## Calculated band gaps of crystals that contain zinc

In the following table, 6 crystals that contain zinc are compared by their band gaps, as calculated with RPBE in ABINIT. Before these calculations, all structures had been relaxed using r2SCAN. Values of the mean atomic mass come from the chemical formula alone and are not outputs of the calculations.

```json
[
  {"crystal": "MgZn2CdO4 (P3m1)", "mean atomic mass (u)": 41, "band gap (eV)": 0.3},
  {"crystal": "K4ZnAs2 (R-3m)", "mean atomic mass (u)": 53, "band gap (eV)": 1.0},
  {"crystal": "K4ZnAsP (R3m)", "mean atomic mass (u)": 47, "band gap (eV)": 1.1},
  {"crystal": "K4ZnP2 (R-3m)", "mean atomic mass (u)": 41, "band gap (eV)": 1.2},
  {"crystal": "Ti3Zn2O8 (R-3m)", "mean atomic mass (u)": 31, "band gap (eV)": 2.0},
  {"crystal": "Ti3ZnCdO8 (R3m)", "mean atomic mass (u)": 35, "band gap (eV)": 2.1}
]
```

At 2.1 eV, Ti3ZnCdO8 has the largest band gap in the table, and MgZn2CdO4, at 0.3 eV, has the smallest. In most cases, a crystal with a higher mean atomic mass than another has the smaller band gap of the two. The tendency does not hold for K4ZnAsP and MgZn2CdO4: K4ZnAsP has the higher mean atomic mass of the two, 47 u against 41 u, but its band gap, 1.1 eV, is larger than that of MgZn2CdO4, 0.3 eV.